For 17 crystals that contain germanium, the densities of states near the Fermi level were calculated with WC, using GPAW, and the results are collected in the following table. Before the present calculations, all structures were relaxed with r2SCAN. The mean atomic mass follows from the formula and is therefore not a calculated result.

```
crystal              DOS within 0.2 eV of the Fermi level (states/eV per atom)  mean atomic mass (u)
Ti2SiGe (C2/m)                                                            0.54                  49.1
ZrHfSiGe (Pm)                                                             0.31                  92.6
Ge2Sn5C3 (P3m1)                                                           0.17                  77.5
SiGe4C5 (Cm)                                                              0.12                  37.9
Al3Pd4Ge (R3)                                                             0.21                  72.4
CoNiSiGe (Pmm2)                                                           0.54                  54.6
Pd3Pt2Si3Ge2 (P3m1)                                                       0.41                  93.9
Co3PtSi2Ge2 (Pm)                                                          0.41                  71.7
SiGePb2 (C2/m)                                                            0.37                 128.8
Ni2PdPtSiGe3 (Pm)                                                         0.33                  83.1
GeSn3Pb4 (Cm)                                                             0.20                 157.2
Co2Ge (P6_3/mmc)                                                          1.04                  63.5
Ni4SiGe3 (Pm)                                                             0.28                  60.1
IrRuSiGe (P2_1)                                                           0.71                  98.5
NiPtGe2 (Pmn2_1)                                                          0.34                  99.8
Zr2TaGe2 (P4/mbm)                                                         0.44                 101.7
NiGe (Pnma)                                                               0.29                  65.7
```

Knowing the density of states near the Fermi level of a crystal in this table does not allow a reliable estimate of its mean atomic mass. The 3 crystals that contain cobalt have a mean density of states near the Fermi level of 0.66 states/eV per atom, while the others have one of 0.34 states/eV per atom.